# Distance to the site's neighbours and change in volume per atom of mercury-doped crystals

The table below lists the distance to the site's neighbours and change in volume per atom of 12 mercury-doped crystals, as calculated with PET-OMat-S in UPET 0.3.1.

| crystal | crystal structure | defect | mean distance to neighbours (Å) | change in volume (%) |
|---|---|---|---|---|
| Ga2In2As3P | R3m | Hg-doped, cell of 32 atoms | 2.604 | -0.2 |
| MnIn2FeO6 | P-6m2 | Hg-doped, cell of 30 atoms | 2.400 | 1.1 |
| AlGaCu2Se4 | I-4 | Hg-doped, cell of 32 atoms | 2.681 | 2.9 |
| GaBi | zinc blende | Hg-doped, cell of 32 atoms | 2.907 | 0.7 |
| GaSb | zinc blende | Hg-doped, cell of 32 atoms | 2.792 | 0.9 |
| CdS | wurtzite | Hg-doped, cell of 36 atoms | 2.596 | 0.2 |
| InBi | zinc blende | Hg-doped, cell of 32 atoms | 2.930 | -0.3 |
| Ga5As4P | R3m | Hg-doped, cell of 30 atoms | 2.596 | 1.3 |
| AlIn2N3 | P3m1 | Hg-doped, cell of 24 atoms | 2.328 | 3.8 |
| LiH | rock salt | Hg-doped, cell of 54 atoms | 2.117 | 3.8 |
| AlGaB2N4 | P3m1 | Hg-doped, cell of 32 atoms | 2.111 | 2.8 |
| NaF | rock salt | Hg-doped, cell of 32 atoms | 2.556 | 4.6 |

A tendency can be seen in the table: a larger change in volume per atom mostly comes with a smaller distance to the site's neighbours. Not every pair follows this pattern. For Hg-doped NaF the change in volume per atom is 4.6 % and for Hg-doped AlGaB2N4 it is 2.8 %, so Hg-doped NaF has the larger change in volume per atom, yet the distance to the site's neighbours of Hg-doped NaF, 2.556 Å, is larger than the 2.111 Å of Hg-doped AlGaB2N4. The largest distance to the site's neighbours is found for Hg-doped InBi and the smallest for Hg-doped AlGaB2N4.